**Ionisation energy and minimum direct gap of films with (100) faces**

The table lists the ionisation energy and minimum direct gap of 8 films with (100) faces, calculated with PBEsol in VASP. Each structure had first been relaxed with r2SCAN.

| crystal | crystal structure | film | ionisation energy (eV) | minimum direct gap (eV) |
|---|---|---|---|---|
| Pb7SeS6(100) | C2/m | 8.6 Å | 4.66 | 0.691 |
| Sr2MgWO6(100) | I4/m | 11.0 Å | 5.44 | 1.836 |
| CsCSN(100) | Pnma | 12.3 Å | 5.57 | 4.220 |
| Cd3Se2S(100) | I-4m2 | 8.6 Å | 5.78 | 1.383 |
| Cs2PdI6(100) | I4/mmm | 18.5 Å | 5.89 | 0.540 |
| BaZrO3(100) | I4/mcm | 11.9 Å | 5.98 | 3.553 |
| SiGeO4(100) | Cmmm | 15.3 Å | 7.97 | 2.902 |
| HfGeO4(100) | Cmmm | 6.5 Å | 8.05 | 1.761 |

The minimum direct gap does not follow the ionisation energy in any clear way here. CsCSN(100) has the largest minimum direct gap (4.220 eV), while Cs2PdI6(100) has the smallest minimum direct gap (0.540 eV).